Every value in the table below is a calculated one: MACE 0.3.16 was used with MACE-MPA-0 to obtain the lattice parameter a and density of 6 crystals of the CsCl type that contain tin.

<table>
<tr><th>crystal</th><th>a (Å)</th><th>density (g/cm³)</th></tr>
<tr><td>AuSn</td><td>3.562</td><td>11.603</td></tr>
<tr><td>HfSn</td><td>3.557</td><td>10.966</td></tr>
<tr><td>SnPb</td><td>3.897</td><td>9.144</td></tr>
<tr><td>AgSn</td><td>3.580</td><td>8.198</td></tr>
<tr><td>InSn</td><td>3.796</td><td>7.090</td></tr>
<tr><td>SiSn</td><td>3.498</td><td>5.697</td></tr>
</table>

In this table the density and the lattice parameter a show no clear relation to each other. At one end of the range is SnPb, whose lattice parameter a is largest in the table at 3.897 Å, and at the other end is SiSn, whose lattice parameter a is smallest, at 3.498 Å.